Here is a table of 8 point defects in crystals that contain arsenic with their defect formation energy, maximum shift of a host atom and outward shift of the neighbours, all calculated with MACE-MPA-0 in MACE.

\begin{tabular}{lrrrrr}
\hline
crystal & crystal structure & defect & defect formation energy (eV) & max. shift of a host atom (Å) & mean outward shift of neighbours (Å) \\
\hline
In2CdSiAs4 & I-42m & As vacancy, cell of 31 atoms & 2.03 & 0.623 & -0.452 \\
AlGaIn2As4 & P3m1 & In vacancy (site 2 of 2), cell of 31 atoms & 2.06 & 0.410 & -0.379 \\
AlGa3In2As6 & Cm & In vacancy (site 2 of 2), cell of 35 atoms & 2.02 & 0.503 & -0.363 \\
Al2GaAsP2 & Imm2 & As-on-P antisite, cell of 30 atoms & 0.27 & 0.071 & 0.068 \\
AlGa3AsP3 & P3m1 & Al-on-P antisite (next to 1 Al and 3 Ga), cell of 32 atoms & 2.18 & 0.122 & 0.082 \\
GaIn2As3 & I-4m2 & As-on-Ga antisite, cell of 30 atoms & 1.50 & 0.104 & 0.091 \\
CdPbAs2 & I-42d & As vacancy, cell of 31 atoms & 0.25 & 0.610 & 0.109 \\
Ca3AsCl3 & Pm-3m & Cl-on-As antisite, cell of 28 atoms & 0.25 & 0.138 & 0.138 \\
\hline
\end{tabular}

On the whole, the defect formation energy goes down as the outward shift of the neighbours goes up: where the outward shift of the neighbours is larger, the defect formation energy is usually lower. The Al-on-P antisite in AlGa3AsP3 and the As vacancy in In2CdSiAs4 are a case where the trend breaks. Although the Al-on-P antisite in AlGa3AsP3 has the larger outward shift of the neighbours, at 0.082 Å versus -0.452 Å, its defect formation energy is higher, at 2.18 eV versus 2.03 eV. If you take only the 4 crystals that contain indium, their mean defect formation energy is 1.90 eV. For the others it is 0.74 eV.